**Values of density of states near the Fermi level and work function obtained for films with (110) faces**

This section records the density of states near the Fermi level and work function calculated for 11 films with (110) faces. All values came from rSCAN calculations carried out in GPAW. Before these calculations, the structures had been relaxed using PBEsol.

| crystal | crystal structure | film | DOS within 0.2 eV of the Fermi level (states/eV per atom) | work function (eV) |
|---|---|---|---|---|
| BaGe5(110) | Imma | 4.2 Å | 0.28 | 4.24 |
| AgAu2(110) | – | 9 Å, Ag at the surface | 0.31 | 4.29 |
| ScNbGa2(110) | P4/mmm | 10.2 Å | 0.60 | 3.81 |
| Al4Cu(110) | Immm | 9.0 Å | 0.37 | 4.02 |
| TaAlCuIr(110) | – | 8 Å, Ta at the surface | 0.53 | 4.42 |
| NiMo(110) | P4/mmm | 5.5 Å | 1.07 | 4.36 |
| WMoSi4(110) | Cmme | 3.9 Å | 0.55 | 5.07 |
| TiSiGe(110) | F222 | 8.4 Å | 0.51 | 4.11 |
| Hf(110) | fcc | 18.7 Å | 1.26 | 3.38 |
| Ta(110) | bcc | 13.9 Å | 1.17 | 4.92 |
| InP(110) | rock salt | 5.8 Å | 0.56 | 4.80 |

Of the crystals in the table, Hf(110) had the highest density of states near the Fermi level, at 1.26 states/eV per atom, and BaGe5(110) the lowest, at 0.28 states/eV per atom. Knowing the work function of a crystal in this table gave little indication of its density of states near the Fermi level. Although their work function was almost identical, 4.42 eV for TaAlCuIr(110) and 4.36 eV for NiMo(110), the two differed clearly in density of states near the Fermi level, with 0.53 states/eV per atom against 1.07 states/eV per atom.